Calculations with MACE-MPA-0+D3(BJ) in MACE were carried out for 10 antimony-doped crystals. The table gives the resulting distance to the site's neighbours and change in volume per atom.

```
crystal     crystal structure                      defect  mean distance to neighbours (Å)  change in volume (%)
GeSn3O8                  Pmmm  Sb-doped, cell of 24 atoms                           2.0231                 1.252
ZrHfSe4                 P-3m1  Sb-doped, cell of 24 atoms                           2.9325                -0.614
Ga4As3P                 P-43m  Sb-doped, cell of 32 atoms                           2.6115                 2.101
ZnO                  wurtzite  Sb-doped, cell of 36 atoms                           2.1899                 2.788
Mo4Se3S5                 P3m1  Sb-doped, cell of 36 atoms                           2.7389                 1.153
ZnS                    P6_3mc  Sb-doped, cell of 48 atoms                           2.5134                 1.306
GeO2                       C2  Sb-doped, cell of 24 atoms                           2.0016                 3.198
SiGeO4                 P2_1/c  Sb-doped, cell of 36 atoms                           1.9756                 4.810
Cu2ZnSnSe4                I-4  Sb-doped, cell of 32 atoms                           2.6998                 0.831
ZrSnSe3S                 P3m1  Sb-doped, cell of 24 atoms                           2.7022                -0.219
```

The change in volume per atom ranges from -0.614 % for Sb-doped ZrHfSe4 to 4.810 % for Sb-doped SiGeO4. Across the table, the distance to the site's neighbours tends to decrease as the change in volume per atom increases, though not in every case.

Not every pair follows the trend, however. Sb-doped Ga4As3P has a larger change in volume per atom than Sb-doped GeSn3O8, with 2.101 % compared with 1.252 %, but its distance to the site's neighbours of 2.6115 Å is larger than the 2.0231 Å of Sb-doped GeSn3O8. Dividing the table into the 4 crystals that contain selenium and the remainder gives mean changes in volume per atom of 0.288 % and 2.576 %, respectively.